# Minimum direct gaps of crystals that contain hafnium

For 10 crystals that contain hafnium, the table gives minimum direct gaps. The values come from HSE06 calculations run in VASP. The calculations start from structures already relaxed with PBEsol. The column of mean atomic mass is taken from the formulas alone.

| crystal | structure | minimum direct gap (eV) | mean atomic mass (u) |
|---|---|---|---|
| ZrHfTiGeO8 | I-4 | 5.196 | 43 |
| HfZnO3 | R32 | 5.400 | 58 |
| HfTiO4 | Pmmm | 3.396 | 48 |
| Hf2GeO6 | P-3m1 | 3.817 | 58 |
| BaMgHfTiO6 | F-43m | 2.866 | 48 |
| HfSi3O8 | C222 | 6.740 | 33 |
| CaHfSnPbO6 | F-43m | 4.862 | 64 |
| ZrHfO4 | I4_1md | 5.476 | 56 |
| Mg2HfTiO6 | Fm-3m | 2.566 | 37 |
| ZrHf2SiO8 | Pm | 5.688 | 50 |

The minimum direct gap and the mean atomic mass of these crystals vary independently, as far as the table shows. Averaged over the 4 crystals that contain titanium, the minimum direct gap is 3.506 eV. The remaining crystals average 5.330 eV. At the top of the range in minimum direct gap stands HfSi3O8 with 6.740 eV. At the bottom stands Mg2HfTiO6 with 2.566 eV.